### Results for crystals of space group P-6m2 that contain nitrogen: calculated density of states near the Fermi level, density and lattice parameter a

Calculations with LDA in CP2K 2026.2 provided the density of states near the Fermi level, density and lattice parameter a of 19 crystals of space group P-6m2 that contain nitrogen, which are presented in the following table. The mean atomic mass is determined by the formula of each crystal and is therefore independent of the calculations.

| crystal | mean atomic mass (u) | DOS within 0.2 eV of the Fermi level (states/eV per atom) | density (g/cm³) | a (Å) |
|---|---|---|---|---|
| ZrMoN2 | 53.8 | 0.577 | 8.481 | 2.97 |
| Mo2PN | 59.2 | 0.613 | 8.368 | 2.98 |
| VCrMo2N4 | 43.9 | 0.448 | 8.275 | 2.74 |
| Mn2AsN | 49.7 | 0.730 | 8.192 | 2.80 |
| Ti4ZnPbN2 | 61.5 | 0.578 | 7.678 | 3.05 |
| TiMoN2 | 43.0 | 0.363 | 7.511 | 2.83 |
| AlInSn4N2 | 80.6 | 0.368 | 6.940 | 3.26 |
| Zr4AlInN2 | 66.8 | 0.368 | 6.856 | 3.22 |
| ZrTiN2 | 41.8 | 0.264 | 6.723 | 3.02 |
| ZnSnN2 | 53.0 | 0.272 | 6.212 | 3.39 |
| In2B2AsN3 | 46.0 | 0.287 | 5.945 | 3.48 |
| Ti4AlInN2 | 45.2 | 0.469 | 5.728 | 2.99 |
| ZnGeN2 | 41.5 | 0.314 | 5.604 | 3.20 |
| CdSiN2 | 42.1 | 0.403 | 5.052 | 3.35 |
| Mg2MoN2F | 31.9 | 0.284 | 4.731 | 2.96 |
| Mg2MoN2Cl | 34.7 | 0.343 | 4.455 | 3.03 |
| CoBN2 | 24.4 | 0.390 | 3.974 | 2.79 |
| AlPN2 | 21.5 | 0.380 | 2.995 | 3.12 |
| MgSiN2 | 20.1 | 0.542 | 2.624 | 3.20 |

ZrMoN2 shows the highest density in the set, 8.481 g/cm³, while the lowest density, 2.624 g/cm³, is found for MgSiN2. On the whole, a higher density is accompanied by a higher mean atomic mass. An exception is VCrMo2N4. Its density (8.275 g/cm³) is higher than that of Zr4AlInN2 (6.856 g/cm³), yet its mean atomic mass, 43.9 u, is lower than the 66.8 u of Zr4AlInN2. The heavier atoms of Zr4AlInN2 are offset by the volume they occupy, 16.19 Å³ per atom against 8.80 Å³ for VCrMo2N4. For this reason Zr4AlInN2 is the less dense crystal. With density values of 6.856 g/cm³ and 6.723 g/cm³, Zr4AlInN2 and ZrTiN2 are almost indistinguishable in this respect, whereas their mean atomic mass values, 66.8 u and 41.8 u, are clearly distinct. The mean density is 3.937 g/cm³ for the 3 entries that contain magnesium and 6.533 g/cm³ for all other entries.